## Calculated minimum direct gaps for crystals that contain tin

The table covers 9 crystals that contain tin. Its columns give the minimum direct gaps, computed with PBE in SIESTA. Before these calculations, each crystal structure had been relaxed with LDA. Unlike the other values, the mean atomic mass is simply worked out from the formula.

| crystal | minimum direct gap (eV) | mean atomic mass (u) |
|---|---|---|
| Hg2SnSe4 (I-4) | 0.263 | 119.40 |
| Tl4GeSnF12 (P-3m1) | 4.123 | 68.71 |
| TiTl4SnF12 (P-3m1) | 3.711 | 67.34 |
| CdSnO3 (R-3) | 1.392 | 55.82 |
| Hf4TiSi2SnO16 (P-4m2) | 3.878 | 49.70 |
| LiLaSn2O6 (Pmm2) | 2.092 | 47.93 |
| SiGeSnN4 (P2_1/m) | 2.017 | 39.35 |
| SnSiO4 (Cmmm) | 2.289 | 35.13 |
| Si4SnC5 (R3m) | 2.068 | 29.11 |

These crystals show no clear relation between mean atomic mass and minimum direct gap. The minimum direct gap ranges from 0.263 eV for Hg2SnSe4 to 4.123 eV for Tl4GeSnF12.